## Young's modulus, formation energy and bulk modulus of crystals of four elements

The 16 crystals of four elements in this table are compared by Young's modulus, formation energy and bulk modulus. The calculations used PET-OMat-S and were run in UPET.

| crystal | structure | Young's modulus (GPa) | formation energy (eV/atom) | bulk modulus (GPa) |
|---|---|---|---|---|
| Bi2Sb2Te3Se3 | Cm | 22.55 | -0.2262 | 14.19 |
| GaInSbN | Pm | 36.20 | 0.0840 | 31.26 |
| Al2CuAgTe4 | I-4 | 49.16 | -0.3506 | 46.16 |
| MgNi2AgGe2 | Pmn2_1 | 57.33 | -0.2189 | 102.47 |
| NiCuAgSn | Pmmm | 93.52 | 0.0106 | 112.78 |
| Mg2Cd3SeS4 | Imm2 | 93.91 | -0.8366 | 69.08 |
| Mn4Fe3Pd3Pt2 | P2/m | 151.25 | -0.0860 | 108.49 |
| Ti4ZnSnC2 | P-6m2 | 188.60 | -0.6692 | 122.31 |
| CoCu2RhIr2 | Pmm2 | 235.02 | 0.1095 | 200.50 |
| Ta3VCr2C6 | P3 | 280.15 | 0.0448 | 286.78 |
| CrCo2ReP2 | Pmn2_1 | 287.23 | -0.4728 | 235.32 |
| ZrHfRuN3 | P2_1/m | 297.23 | -1.1084 | 232.34 |
| HfVWC2 | R3m | 328.42 | -0.4512 | 232.65 |
| TaNb2W5C6 | Pm | 336.65 | -0.1781 | 308.30 |
| Ta2Nb2C3N | P3m1 | 356.87 | -0.6621 | 289.53 |
| Fe2CoNiB4 | Pmc2_1 | 366.88 | -0.3375 | 269.58 |

With some exceptions, the crystals with higher Young's moduli are also those with higher bulk moduli. The tendency does not hold for HfVWC2 and Ta3VCr2C6. The Young's modulus of HfVWC2, 328.42 GPa, is higher than that of Ta3VCr2C6, 280.15 GPa, but its bulk modulus, 232.65 GPa, is lower than the 286.78 GPa of Ta3VCr2C6.